### A table of mean nearest-neighbour distance, density of states near the Fermi level, work function and surface energy for films with (010) faces

The table below lists the mean nearest-neighbour distance, density of states near the Fermi level, work function and surface energy of 8 films with (010) faces, all calculated with PBE in VASP 6.6.1.

\begin{tabular}{lrrrrrr}
\hline
crystal & crystal structure & film & mean nearest-neighbour distance (Å) & DOS within 0.2 eV of the Fermi level (states/eV per atom) & work function (eV) & surface energy (J/m²) \\
\hline
NbPt2(010) & Immm & 6.0 Å & 2.7701 & 1.2 & 4.469 & 2.7 \\
NiSb2(010) & Pnnm & 6.4 Å & 2.5174 & 0.9 & 4.363 & 0.8 \\
TiAlAs(010) & Fdd2 & 4.4 Å & 2.5735 & 0.8 & 3.932 & 1.3 \\
Al3CoNi2(010) & Cmmm & 12.3 Å & 2.4595 & 0.6 & 4.844 & 1.6 \\
NbWO4(010) & Cmmm & 7.1 Å & 1.9647 & 0.5 & 5.273 & 1.0 \\
TaNbSi2(010) & Amm2 & 8.2 Å & 2.6008 & 0.5 & 4.047 & 2.1 \\
PtSi(010) & Pnma & 5.5 Å & 2.3973 & 0.4 & 4.810 & 1.4 \\
PdPtSi2(010) & P2\_1/m & 7.2 Å & 2.3989 & 0.4 & 4.776 & 1.4 \\
\hline
\end{tabular}

On the whole, mean nearest-neighbour distance and work function pull in opposite directions here: where the mean nearest-neighbour distance is larger, the work function is usually smaller. Exceptions exist. For NbPt2(010), the mean nearest-neighbour distance is 2.7701 Å and the work function 4.469 eV, for TiAlAs(010) they are 2.5735 Å and 3.932 eV, so the mean nearest-neighbour distance of NbPt2(010) is larger while its work function is larger. The table spans work function values from 3.932 eV for TiAlAs(010) up to 5.273 eV for NbWO4(010).